Calculated distance to the site's neighbours and change in volume per atom for point defects in crystals that contain cadmium

The table lists the distance to the site's neighbours and change in volume per atom of 11 point defects in crystals that contain cadmium, calculated with r2SCAN in the unnamed code.

| crystal | crystal structure | defect | mean distance to neighbours (Å) | change in volume (%) |
|---|---|---|---|---|
| Cd3Hg3Te4Se2 | Cm | I-doped, cell of 24 atoms | 3.155 | 4.3 |
| CdSiSnO5 | C2/c | In-doped, cell of 32 atoms | 2.019 | 3.9 |
| ZnCd2Hg3Te3S3 | Cm | Cl-doped, cell of 36 atoms | 2.297 | 2.5 |
| ZnCdO2 | P3m1 | In-doped, cell of 36 atoms | 2.098 | 2.0 |
| Cd2TeS | P3m1 | 11.1% Sb, +3% biaxial strain in the (0001) plane | 2.780 | 1.1 |
| ZnCd4Te4Se | I-4m2 | In-doped, cell of 50 atoms | 2.890 | 0.8 |
| CdSnAs2 | I-42d | In-doped, cell of 32 atoms | 2.681 | 0.8 |
| Zn5CdTe5S | P3m1 | In-doped, cell of 48 atoms | 2.871 | 0.6 |
| Zn4Cd2Te3S3 | Cm | Hg-doped, cell of 36 atoms | 2.671 | 0.1 |
| Zn3CdO4 | P3m1 | 16.7% Al | 1.872 | -2.6 |
| MgCdSeS | Pmm2 | N-doped, cell of 32 atoms | 2.099 | -3.1 |

Of all entries, I-doped Cd3Hg3Te4Se2 reaches the largest distance to the site's neighbours (3.155 Å) and Zn3CdO4 with 16.7% Al the smallest (1.872 Å). Sorting by the distance to the site's neighbours leaves the change in volume per atom without a clear pattern. The 3 crystals that contain oxygen have a mean distance to the site's neighbours of 1.996 Å, the others one of 2.680 Å.